The longitudinal speed of sound and Young's modulus of 15 crystals of space group Amm2 that contain arsenic were computed with UPET 0.3.1, using PET-MAD-S 1.6, and are shown in the following table.

```
crystal        longitudinal speed of sound (km/s)  Young's modulus (GPa)
Y2GaIn2As                                    3.34                     51
Na4Ag2SbAs                                   3.35                     40
GaIn3Sb3As                                   3.71                     58
In3TlAs3P                                    3.87                     64
SrCa3Zn2As4                                  3.94                     38
In4As3P                                      4.13                     66
AlGaIn2SbAs3                                 4.29                     75
Al3In3Sb2AsP3                                4.76                     80
Al2Ga2SbAs3                                  4.93                     91
Ga4As3P                                      4.94                    105
TaWMoAs3                                     5.32                    272
Al4SbAs3                                     5.34                     90
MgRu6As2P2                                   5.84                    206
Al4SbAsP2                                    6.01                     97
Al4As3P                                      6.11                    105
```

The highest Young's modulus in the table belongs to TaWMoAs3, at 272 GPa. The lowest belongs to SrCa3Zn2As4, at 38 GPa. In most cases, the crystals with a higher Young's modulus are also those with a higher longitudinal speed of sound. One exception is TaWMoAs3. Its Young's modulus is higher than that of Al4SbAsP2 (272 GPa against 97 GPa), and still its longitudinal speed of sound, at 5.32 km/s, is lower than that of Al4SbAsP2, at 6.01 km/s. These calculations say nothing about whether all of the crystals can be made, and several of them exist only on paper.